We start from a table of 10 crystals of space group I-4. The columns give the minimum direct gaps, which were obtained from PBE calculations run in CP2K 2026.2. The atomic positions and cell shapes were taken from a relaxation with PBEsol. Unlike the other columns, the mean atomic mass was not calculated with the method above but worked out from the formula.

\begin{tabular}{lrr}
\hline
crystal & mean atomic mass (u) & minimum direct gap (eV) \\
\hline
LiIn2AuSe4 & 93.7 & 0.34 \\
AgAuRe2O8 & 67.1 & 1.18 \\
HfC5N8 & 25.0 & 1.52 \\
AlBiO4 & 50.0 & 2.17 \\
YAl2InN4 & 39.2 & 2.25 \\
Lu2NbVO8 & 51.8 & 2.75 \\
BaCaTiSnO6 & 44.0 & 2.94 \\
HfSi5N8 & 30.8 & 3.50 \\
ScHf2TaO8 & 59.2 & 4.04 \\
BaSrWMoO8 & 52.7 & 4.12 \\
\hline
\end{tabular}

Plotting mean atomic mass against minimum direct gap for this table would show a scatter without a clear trend. The minimum direct gap ranges from 0.34 eV for LiIn2AuSe4 up to 4.12 eV for BaSrWMoO8.